Below are the maximum atomic spin moment and gap between filled and empty levels of 10 nitrogen-doped crystals. They were calculated with GPAW 26.7.0, using HSE06@PBE. Before these calculations, the structures had been relaxed with PBEsol.

```
crystal    crystal structure                     defect  max. spin moment of an atom (μB)  gap between filled and empty levels (eV)
Mg3GaInO6                R3m  N-doped, cell of 33 atoms                              0.25                                     1.977
LiTaO3                  Cmcm  N-doped, cell of 30 atoms                              0.26                                     2.333
SiO2                  rutile  N-doped, cell of 24 atoms                              0.29                                     2.685
AlGaO3                    Cc  N-doped, cell of 40 atoms                              0.29                                     3.085
Al2O3                    R3m  N-doped, cell of 35 atoms                              0.24                                     2.208
SiGeO4                  Cmmm  N-doped, cell of 24 atoms                              0.28                                     2.514
Y2TaNbO8                  C2  N-doped, cell of 24 atoms                              0.25                                     2.117
ZrHfGe2O8                I-4  N-doped, cell of 24 atoms                              0.27                                     2.579
La3YO6                  P3m1  N-doped, cell of 30 atoms                              0.23                                     1.931
ZrHfSi2O8                I-4  N-doped, cell of 24 atoms                              0.27                                     2.745
```

The largest gap between filled and empty levels was found for N-doped AlGaO3, at 3.085 eV. The smallest gap between filled and empty levels belonged to N-doped La3YO6, at 1.931 eV. As a tendency, the maximum atomic spin moment was larger for crystals with a larger gap between filled and empty levels.

N-doped Al2O3 and N-doped Mg3GaInO6 did not follow this tendency. N-doped Al2O3 had the larger gap between filled and empty levels of the two (2.208 eV against 1.977 eV), but its maximum atomic spin moment of 0.24 μB was smaller than the 0.25 μB of N-doped Mg3GaInO6. Averaged over the 3 crystals that contain silicon, the gap between filled and empty levels was 2.648 eV. For the remaining crystals the mean was 2.319 eV.